Crystals of three elements, calculated formation energy and mean nearest-neighbour distance

UPET 0.3.1 calculations with PET-MAD-S 1.6 give the formation energy and mean nearest-neighbour distance listed here for 10 crystals of three elements. The atomic mass column is taken from the chemical formula alone.

```
crystal	formation energy (eV/atom)	mean nearest-neighbour distance (Å)	mean atomic mass (u)
YGa2N3 (Cm)	-0.8795	1.991	45
Ta3WSi2 (C2)	-0.4974	2.558	130
AlBN2 (P3m1)	-1.1122	1.643	16
HgPbBi2 (P3m1)	0.1552	2.940	206
In3Sb2As (I-4m2)	-0.2668	2.748	110
Nb4SiC3 (P6_3/mmc)	-0.6550	2.277	54
Be3Te2S (Cc)	-0.6707	2.231	52
MgZnI4 (I4_1/amd)	-0.4986	3.211	100
Zn3Se2S (P-3m1)	-0.5901	2.600	64
Li3NbS4 (P-43m)	-1.3249	2.376	30
```

Formation energy ranges from -1.3249 eV/atom for Li3NbS4 to 0.1552 eV/atom for HgPbBi2. A higher mean atomic mass is mostly found in crystals whose formation energy is higher. The trend fails for AlBN2 against Li3NbS4. Formation energy: -1.1122 eV/atom and -1.3249 eV/atom. Mean atomic mass: 16 u and 30 u. So AlBN2 has the higher formation energy, yet its mean atomic mass is lower.